For this exercise we took 17 crystals of four elements and calculated their density, formation energy and band gap with AM05, using SIESTA 5.4.2. The results are in the table.

| crystal | structure | density (g/cm³) | formation energy (eV/atom) | band gap (eV) |
|---|---|---|---|---|
| ZrHfW2O8 | P2/m | 8.870 | -2.528 | 0.000 |
| Zn3Hg2Se3S2 | R3m | 6.100 | -0.430 | 0.000 |
| CoPt3SiGe3 | Pm | 12.311 | -0.473 | 0.000 |
| Zr2InNiAu | Cmmm | 9.967 | -0.556 | 0.000 |
| La6InHgC2 | P4/mmm | 7.091 | -0.293 | 0.000 |
| Sn2Pb6Te5Se3 | Amm2 | 7.682 | -0.444 | 0.000 |
| Hf2Ti2CN | P2 | 9.328 | -1.057 | 0.000 |
| Li4Tl2SeC | R-3m | 5.769 | 0.077 | 0.000 |
| NbAlNiRu | P4mm | 8.444 | -0.397 | 0.000 |
| GaInCu2O4 | P-3m1 | 6.234 | -1.192 | 0.392 |
| Mg4ZnSnO6 | P-3m1 | 4.940 | -2.147 | 0.675 |
| ZrSiGe2O8 | Pmmm | 5.338 | -2.151 | 1.003 |
| CsSnI2Cl | Pmmm | 4.238 | -1.286 | 1.709 |
| Mg3ZnGe2O8 | R-3m | 4.719 | -2.100 | 2.170 |
| Li2ZrMoO6 | R3 | 4.343 | -2.467 | 3.081 |
| Sr2HfSnO6 | I4/m | 6.980 | -2.884 | 3.892 |
| NaCaLaCl6 | P312 | 2.712 | -2.421 | 4.445 |

As a rule, a larger band gap went along with a lower density in this table. The rule was a tendency, and it had exceptions. Not all crystals followed this. Compared with Mg4ZnSnO6, Sr2HfSnO6 had a larger band gap, 3.892 eV against 0.675 eV, and still a higher density, 6.980 g/cm³ against 4.940 g/cm³. Looking down the density column, we found the largest value for CoPt3SiGe3 (12.311 g/cm³) and the smallest for NaCaLaCl6 (2.712 g/cm³). Band gaps from AM05 usually fall below the measured values. Calculations like these did not tell us whether all of these crystals can actually be made. Some of them exist only on paper.